Computed density of states near the Fermi level and mean nearest-neighbour distance across crystals that contain zirconium

For 8 crystals that contain zirconium, we calculated the density of states near the Fermi level and mean nearest-neighbour distance with LDA as implemented in Quantum ESPRESSO.

```
crystal            DOS within 0.2 eV of the Fermi level (states/eV per atom)  mean nearest-neighbour distance (Å)
ZrNbN2 (P-6m2)                                                         0.370                               2.2024
ZrNbSi2 (Pmmm)                                                         0.562                               2.6374
ZrMoN2 (P-6m2)                                                         0.536                               2.1646
ZrPd2Si2 (I4/mmm)                                                      0.533                               2.4516
ZrNb3C4 (R-3m)                                                         0.323                               2.2291
Zr4ZnPt (C2/m)                                                         0.700                               2.8379
Zr6FeTe2 (P-62m)                                                       0.832                               2.7596
ZrWSi2 (Pmmm)                                                          0.550                               2.6069
```

- A larger mean nearest-neighbour distance generally goes with a higher density of states near the Fermi level, although not in every case.
- The tendency does not hold for ZrNb3C4 and ZrMoN2. Although ZrNb3C4 has a larger mean nearest-neighbour distance, 2.2291 Å compared with 2.1646 Å, its density of states near the Fermi level of 0.323 states/eV per atom is lower than the 0.536 states/eV per atom of ZrMoN2.
- The density of states near the Fermi level is highest for Zr6FeTe2 and lowest for ZrNb3C4.